# Table of densities of states near the Fermi level for crystals that contain copper

This table collects calculated densities of states near the Fermi level for 6 crystals that contain copper, obtained with vdW-DF3-opt2 in Quantum ESPRESSO 7.5. A prior relaxation with r2SCAN provided the crystal structures for these calculations. Unlike the other columns, the mean atomic mass comes directly from the formula, not from the calculations.

| crystal | DOS within 0.2 eV of the Fermi level (states/eV per atom) | mean atomic mass (u) |
|---|---|---|
| Ba2CuAuAs2 (P-6m2) | 0.115 | 114.2 |
| CuAu (CsCl type) | 0.303 | 130.3 |
| CuAg (CsCl type) | 0.310 | 85.7 |
| Cu3Pt (Cu3Au type) | 0.462 | 96.4 |
| Sc3AlCu2 (P4/mmm) | 0.683 | 48.2 |
| CuPd (CsCl type) | 0.968 | 85.0 |

As a tendency, density of states near the Fermi level and mean atomic mass move in opposite directions across these crystals. Against this tendency, CuAu combines a higher density of states near the Fermi level than Ba2CuAuAs2 (0.303 states/eV per atom against 0.115 states/eV per atom) with a mean atomic mass that is higher (130.3 u against 114.2 u).